### Calculated density of states near the Fermi level and work function: films that contain palladium

In CP2K, we ran PBEsol calculations on 13 films that contain palladium. The table holds the resulting density of states near the Fermi level and work function. The crystal structures were relaxed beforehand with PBE, a different method from the one used for these calculations.

<table>
<tr><th>crystal</th><th>crystal structure</th><th>film</th><th>DOS within 0.2 eV of the Fermi level (states/eV per atom)</th><th>work function (eV)</th></tr>
<tr><td>PdSe2(010)</td><td>Pa-3</td><td>6.3 Å</td><td>0.3</td><td>5.2</td></tr>
<tr><td>NiPdRuSi6(100)</td><td>I4mm</td><td>7.8 Å</td><td>0.3</td><td>5.0</td></tr>
<tr><td>Cu5Pd(100)</td><td>C2/m</td><td>19.0 Å</td><td>0.4</td><td>4.9</td></tr>
<tr><td>PdSi(010)</td><td>Pnma</td><td>6.9 Å</td><td>0.4</td><td>4.7</td></tr>
<tr><td>YPd2Sb2(100)</td><td>P4/nmm</td><td>4.5 Å</td><td>0.4</td><td>4.0</td></tr>
<tr><td>Ca2CdPd(010)</td><td>–</td><td>8 Å, Ca at the surface</td><td>0.6</td><td>2.8</td></tr>
<tr><td>PdPtTe2(001)</td><td>C2/m</td><td>13.6 Å</td><td>0.6</td><td>4.7</td></tr>
<tr><td>CoPdO2(11-20)</td><td>R-3m</td><td>5.7 Å</td><td>0.7</td><td>4.7</td></tr>
<tr><td>TiPdGe(10-10)</td><td>P-62m</td><td>9.6 Å</td><td>0.9</td><td>4.3</td></tr>
<tr><td>YPdGe(110)</td><td>half-Heusler</td><td>4.5 Å</td><td>0.9</td><td>3.2</td></tr>
<tr><td>Au2Pd7(110)</td><td>–</td><td>12 Å, Au at the surface</td><td>1.7</td><td>5.4</td></tr>
<tr><td>PdPtRh(0001)</td><td>–</td><td>14 Å, Pt at the surface</td><td>2.0</td><td>5.9</td></tr>
<tr><td>Pd2Rh(0001)</td><td>–</td><td>14 Å, Pd at the surface</td><td>2.1</td><td>5.2</td></tr>
</table>

No clear connection between the work function and the density of states near the Fermi level can be seen in this table.